**Table of elastic constant C12, density and minimum optical phonon frequency for crystals of three elements**

Using PBE in SIESTA 5.4.2, we calculate the elastic constant C12, density and minimum optical phonon frequency for each of 18 crystals of three elements. The table shows the values.

| crystal | structure | C12 (GPa) | density (g/cm³) | min. optical phonon at Γ (cm⁻¹) |
|---|---|---|---|---|
| Li6SeC | P-6m2 | 38.2 | 1.997 | −66.41 |
| LaPtSb | P-6m2 | 125.0 | 9.668 | −51.67 |
| K4SnTe4 | P-43m | 7.2 | 3.386 | 16.49 |
| AlIn2Bi3 | P3m1 | 24.0 | 6.416 | 21.59 |
| Zn3Te2Se | P6_3mc | 42.8 | 5.358 | 24.57 |
| MnHgS2 | P-4m2 | 50.0 | 5.576 | 28.78 |
| Zn2BiBr | R-3m | 42.9 | 7.027 | 29.20 |
| CdCoO2 | P-4m2 | 107.2 | 6.058 | 87.55 |
| Li6CS | P-6m2 | 39.4 | 1.406 | 88.79 |
| LiScF4 | R-3m | 59.6 | 3.109 | 109.57 |
| MgIr2O4 | spinel | 150.2 | 9.360 | 127.68 |
| Li2MgBi | P4/mmm | 16.5 | 4.777 | 127.96 |
| Na4PtO4 | I4/m | 18.6 | 4.647 | 137.52 |
| CdCuO2 | P-4m2 | 194.9 | 7.082 | 138.17 |
| LaAlO3 | cubic perovskite | 116.7 | 6.365 | 153.74 |
| ZrNiSn | half-Heusler | 70.1 | 7.669 | 191.73 |
| TiSiC2 | P3m1 | 113.8 | 3.473 | 198.03 |
| HfTiC2 | P4/mmm | 138.9 | 9.014 | 221.42 |

- We see density and elastic constant C12 move together in most rows: a crystal with a higher density usually has a higher elastic constant C12.
- AlIn2Bi3 and TiSiC2 go against this tendency: AlIn2Bi3 has the higher density (6.416 g/cm³ against 3.473 g/cm³), yet its elastic constant C12 is lower, 24.0 GPa against 113.8 GPa.
- The elastic constant C12 ranges from 7.2 GPa for K4SnTe4 to 194.9 GPa for CdCuO2.
- With almost equal density, 7.027 g/cm³ for Zn2BiBr and 7.082 g/cm³ for CdCuO2, the two crystals still differ clearly in elastic constant C12 (42.9 GPa and 194.9 GPa).
- For the remaining crystals the mean elastic constant C12 is 59.1 GPa, while for the 5 that contain oxygen it is 117.5 GPa.

In the phonon table, a negative frequency marks an imaginary mode. Such a mode shows that the structure is not stable in this form.